Mean nearest-neighbour distance, surface energy and work function in a set of films that contain nitrogen

This table presents the mean nearest-neighbour distance, surface energy and work function of 9 films that contain nitrogen. The values were computed with PBEsol using VASP 6.6.1.

```
crystal,crystal structure,film,mean nearest-neighbour distance (Å),surface energy (J/m²),work function (eV)
GdN(001),rock salt,19.7 Å,2.400,0.999,2.902
YScN2(110),P4/mmm,9.4 Å,2.232,1.041,3.180
Y2Sc3N5(110),I4/mmm,9.3 Å,2.220,1.060,3.248
Ta2CN(11-20),P3m1,8.1 Å,2.003,1.825,4.171
WN(11-20),WC type,8.5 Å,2.123,2.019,4.564
Hf2SeN2(10-11),P-3m1,11.2 Å,2.200,2.175,3.449
WMo3N2(100),Imm2,4.2 Å,2.082,2.302,3.960
NbN(11-20),WC type,4.4 Å,2.099,3.237,3.869
Hf2CN(11-20),R-3m,4.8 Å,2.213,3.687,3.576
```

A larger work function is usually accompanied by a smaller mean nearest-neighbour distance in this table. Not every pair follows the trend. WN(11-20), whose work function is larger than that of WMo3N2(100) (4.564 eV versus 3.960 eV), has a mean nearest-neighbour distance of 2.123 Å, which is larger than the 2.082 Å found for WMo3N2(100). Of all the entries, WN(11-20) shows the largest work function (4.564 eV) and GdN(001) the smallest (2.902 eV).